Bulk modulus and formation energy of crystals of space group Cmcm

Listed below are the bulk modulus and formation energy of 10 crystals of space group Cmcm, as calculated using PBEsol and the VASP code.

```
crystal,bulk modulus (GPa),formation energy (eV/atom)
CsAg2I3,11.38,-0.8267
RbAg2I3,12.79,-0.7915
AgAuSe,39.64,0.0736
Mg2Cd,45.87,-0.0903
MgMoO4,61.87,-2.3715
ScCN2F,74.61,-1.5675
BiCN2F,75.62,-0.5290
VAlO4,113.80,-2.6932
HfSi2,141.55,-0.6650
HfNi,165.18,-0.5276
```

The highest formation energy in the table is that of AgAuSe, at 0.0736 eV/atom, whereas VAlO4, at -2.6932 eV/atom, has the lowest. No clear relation between the bulk modulus and the formation energy is apparent in these data.